Using PBEsol in the unnamed plane-wave code, we calculated the maximum gap near the Fermi level and outward shift of the neighbours of 16 point defects in crystals that contain tin, and the results are collected in the table below.

```
crystal       crystal structure                                              defect  max. gap near the Fermi level (eV)  mean outward shift of neighbours (Å)
Sn3PbO4                       –   Sn vacancy (site 1 of 2), sheet, cell of 31 atoms                               2.105                                   0.3
Na4SnO4                     P-1                        Sn vacancy, cell of 35 atoms                               1.252                                   0.2
CdSnO3                      R32                        Sn vacancy, cell of 29 atoms                               0.522                                   0.2
Hf3SnSe2S6                    –                 Se vacancy, sheet, cell of 35 atoms                               0.629                                   0.2
Sn3Se5S                       –  Sn vacancy (next to 6 Se), sheet, cell of 26 atoms                               0.730                                   0.2
SnSiO4                       P2           O vacancy (site 1 of 6), cell of 35 atoms                               2.283                                   0.1
Mg4Si2GeSnN8                 P1   Ge-on-Si antisite (site 1 of 2), cell of 32 atoms                               2.742                                   0.1
GeSn3O8                    C2/m          Sn vacancy (site 2 of 2), cell of 35 atoms                               1.150                                   0.1
CdCu2SnSe4                I-42m                 Cd-on-Sn antisite, cell of 32 atoms                               0.314                                   0.0
Mg2SnS3                    Immm           S vacancy (site 1 of 2), cell of 29 atoms                               0.490                                   0.0
Hf2SiSnO8                 I-4m2                        Sn vacancy, cell of 47 atoms                               2.508                                   0.0
Al4SnO8                    C2/m          O vacancy (next to 1 Al), cell of 25 atoms                               2.199                                  −0.1
SnO2                   P4_2/mnm                         O vacancy, cell of 23 atoms                               1.069                                  −0.1
Mg2SnPbSe4                 Pmm2          Se vacancy (site 3 of 4), cell of 31 atoms                               0.277                                  −0.1
ZnSnP2                    I-42d                 Zn-on-Sn antisite, cell of 32 atoms                               0.739                                  −0.1
ZrHf2Sn3N8                   P1           N vacancy (site 5 of 8), cell of 27 atoms                               0.694                                  −0.1
```

Plotting the maximum gap near the Fermi level against the outward shift of the neighbours for these crystals would give a scatter with no clear trend. If the table is split in two, the 3 crystals that contain silicon average 2.511 eV in maximum gap near the Fermi level, while the remaining ones average 0.936 eV. Of all the crystals here, the Ge-on-Si antisite in Mg4Si2GeSnN8 has the largest maximum gap near the Fermi level, at 2.742 eV, and the Se vacancy in Mg2SnPbSe4 the smallest maximum gap near the Fermi level, at 0.277 eV.